For 11 crystals of space group P4/mmm that contain copper we compute the volume per atom and density with r2SCAN, using the unnamed code, and collect the results in the table below. The mean atomic mass does not come from the calculations. It follows directly from the formula.

```
crystal	volume per atom (Å³)	density (g/cm³)	mean atomic mass (u)
CuPbTe2	28.1	7.76	131
Hf2CoCu	16.0	12.47	120
Cd4CuPt	20.9	9.39	118
CuPbSe2	23.2	7.67	107
InCuSn2	22.7	7.61	104
InNiCuAg	14.8	9.66	86
TaAlCu2	13.7	10.12	84
CuPbS2	20.5	6.79	84
Nb3Co2Cu	14.2	8.98	77
Ta2Al8NiCu	18.6	5.21	58
Al4Cu15	12.3	7.54	56
```

For the volume per atom, CuPbTe2 marks the upper end of the table at 28.1 Å³, and Al4Cu15 marks the lower end at 12.3 Å³. The mean atomic mass and the volume per atom largely move together: where the mean atomic mass is higher, the volume per atom is usually larger too. Hf2CoCu and InCuSn2 depart from the trend. With a mean atomic mass of 120 u, Hf2CoCu exceeds InCuSn2 (104 u), yet the volume per atom of Hf2CoCu, 16.0 Å³, is smaller than that of InCuSn2, 22.7 Å³. In the series CuPbS2 20.5 Å³, CuPbSe2 23.2 Å³, CuPbTe2 28.1 Å³, one element descends its group and the volume per atom climbs with every substitution. For the 3 crystals that contain lead, the volume per atom averages 23.9 Å³. The remaining crystals average 16.6 Å³.